A table of 6 point defects in crystals that contain nitrogen is given below, with the maximum atomic spin moment and gap between filled and empty levels of each. These quantities were computed with PBEsol, and CP2K was used for the calculations. Before these calculations, the crystal structures had been relaxed with PBE.

| crystal | crystal structure | defect | max. spin moment of an atom (μB) | gap between filled and empty levels (eV) |
|---|---|---|---|---|
| GaIn3N4 | P-43m | In vacancy, cell of 31 atoms | 0.700 | 0.00 |
| Si3N4 | P31c | Bi-doped, cell of 28 atoms | 0.292 | 0.32 |
| YAl3N4 | P3m1 | C-doped, cell of 32 atoms | 0.568 | 0.11 |
| SiGeN2O | P2_1 | In-doped, cell of 30 atoms | 0.270 | 0.00 |
| Al5GaN6 | Cm | H interstitial, cell of 37 atoms | 0.591 | 0.00 |
| Ge3Sn3N8 | P-6 | Sn vacancy, cell of 27 atoms | 0.887 | 0.02 |

For the Sn vacancy in Ge3Sn3N8, the maximum atomic spin moment is largest in the table, at 0.887 μB. For In-doped SiGeN2O, it is smallest, at 0.270 μB. In this table, maximum atomic spin moment and gap between filled and empty levels are not related in any clear way.